# Crystals that contain bromine, calculated density and volume per atom

Calculations with PBE in VASP 6.6.1 gave the density and volume per atom shown here. The set covers 11 crystals that contain bromine. Mean atomic mass is a property of the formula, not an output of the calculations.

| crystal | density (g/cm³) | volume per atom (Å³) | mean atomic mass (u) |
|---|---|---|---|
| ScHBr2 (P1) | 3.13 | 27.29 | 51.44 |
| SiBr (P6/mmm) | 2.94 | 30.53 | 53.99 |
| LiGeBr2 (P-3m1) | 3.87 | 25.65 | 59.84 |
| SiBr5 (P-62m) | 4.15 | 28.53 | 71.27 |
| SiBr5 (P-43m) | 2.65 | 44.62 | 71.27 |
| GeBr4 (R-3m) | 3.48 | 37.41 | 78.45 |
| ZrBr5 (F-43m) | 5.21 | 26.08 | 81.79 |
| MoBr3 (Fmmm) | 6.62 | 21.06 | 83.92 |
| TaBr3F (Pm-3m) | 6.65 | 21.97 | 87.93 |
| CdBr3 (P-6m2) | 3.65 | 40.09 | 88.03 |
| Hf4Br (F-43m) | 8.96 | 29.43 | 158.77 |

A higher density usually goes with a higher mean atomic mass in this table. The trend fails for ZrBr5 against CdBr3. Density: 5.21 g/cm³ and 3.65 g/cm³. Mean atomic mass: 81.79 u and 88.03 u. The mean atomic mass of ZrBr5 is lower despite the higher density. Density equals mean atomic mass divided by volume per atom. CdBr3 has heavier atoms than ZrBr5. But they take more room, 40.09 Å³ per atom against 26.08 Å³. So CdBr3 is less dense. The density spans from 2.65 g/cm³ for SiBr5 (P-43m) to 8.96 g/cm³ for Hf4Br.